## Properties of crystals of space group P4/mmm: elastic constant C33, minimum optical phonon frequency and volume per atom

This table gives calculated elastic constant C33, minimum optical phonon frequency and volume per atom for 14 crystals of space group P4/mmm. The calculations used MACE-MPA-0 and were run in MACE 0.3.16.

```
crystal     C33 (GPa)  min. optical phonon at Γ (cm⁻¹)  volume per atom (Å³)
TaVC2          691.00                           160.19                  10.2
CoMoSi4        484.88                           136.65                  12.5
V6Zn2SeC       328.31                          -185.40                  14.8
BaSr2Nb3O9     317.33                            46.04                  13.8
Fe8Co7Ni       276.53                            59.05                  11.7
MnFeNi5Pd      270.98                           129.84                  12.0
MnFe5Co4       247.85                            90.85                  11.6
Mn6GePbC2      223.85                            77.16                  12.4
NiPdSi4        188.34                            46.42                  15.0
Ba2TaSbO6      167.41                          -149.99                  15.6
La2PN          165.69                          -196.57                  23.2
LiInPt2        160.67                            84.17                  16.0
Ba3CaN2O       101.46                           -34.37                  24.9
In2Ag3Sn        63.87                            21.46                  21.7
```

The largest volume per atom belongs to Ba3CaN2O (24.9 Å³), the smallest to TaVC2 (10.2 Å³). In most cases, a crystal with a larger volume per atom than another has the lower elastic constant C33 of the two. Against this tendency, the elastic constant C33 of CoMoSi4 is higher than that of MnFe5Co4, 484.88 GPa as opposed to 247.85 GPa, even though CoMoSi4 has the larger volume per atom of the two (12.5 Å³ as opposed to 11.6 Å³). Although the volume per atom of CoMoSi4 (12.5 Å³) is close to that of Mn6GePbC2 (12.4 Å³), the two crystals differ markedly in elastic constant C33, with 484.88 GPa and 223.85 GPa. Averaged over the 3 crystals that contain iron, the volume per atom is 11.8 Å³. The remaining crystals give a mean of 16.4 Å³. Imaginary phonon frequencies appear in the table with a negative sign. Their presence means that the structure, as given, is not stable. From calculations alone, it cannot be told whether all of these crystals can be made, and a number of them exist only on paper.